I calculated the band gaps of 10 crystals of space group P4/mmm that contain oxygen with r2SCAN, using GPAW 26.7.0, and collected the results in the following table. The crystal structures used here had been relaxed beforehand with PBEsol. The mean atomic mass was not calculated in the runs. It was worked out from the chemical formula.

| crystal | band gap (eV) | mean atomic mass (u) |
|---|---|---|
| NbFeSn2O6 | 0.0 | 48.2 |
| Cs2TaNbO6 | 1.8 | 63.6 |
| Sc2BiBrO4 | 2.5 | 55.3 |
| K2TaNbO6 | 2.0 | 44.8 |
| La2GePbO6 | 0.0 | 65.4 |
| LaYAl2O6 | 3.7 | 37.8 |
| TiSnPb2O6 | 2.2 | 67.7 |
| GaPb2SbO6 | 1.3 | 70.2 |
| Sr2TiNbO6 | 0.0 | 41.2 |
| Sr2HfSnO6 | 3.5 | 56.8 |

The mean band gap was 0.9 eV for the 4 crystals that contain niobium and 2.2 eV for the remaining ones. I looked for a link between band gap and mean atomic mass but found none that was clear in these data.